**Work function and maximum atomic spin moment across single layers that contain sulfur**

Values for work function and maximum atomic spin moment of 9 single layers that contain sulfur come from PBE calculations run in VASP.

```
crystal,work function (eV),max. spin moment of an atom (μB)
Ta2V2Te4Se3S,5.041,1.28
NiPS3,5.266,1.23
VPtSe2S2,5.505,1.19
NiPSeS2,5.106,1.18
V2PtSnSe4S4,5.600,1.12
NiPSe2S,5.013,1.12
ZrTiMoS6,5.668,1.07
NbFeS4,5.531,1.01
CoS2,5.902,0.25
```

At 1.28 μB, the maximum atomic spin moment of Ta2V2Te4Se3S is the largest here. The maximum atomic spin moment of CoS2, 0.25 μB, is the smallest. A larger maximum atomic spin moment usually goes with a smaller work function. NiPS3 and NiPSe2S go against this: NiPS3 has the larger maximum atomic spin moment (1.23 μB vs 1.12 μB), yet its work function is larger (5.266 eV vs 5.013 eV).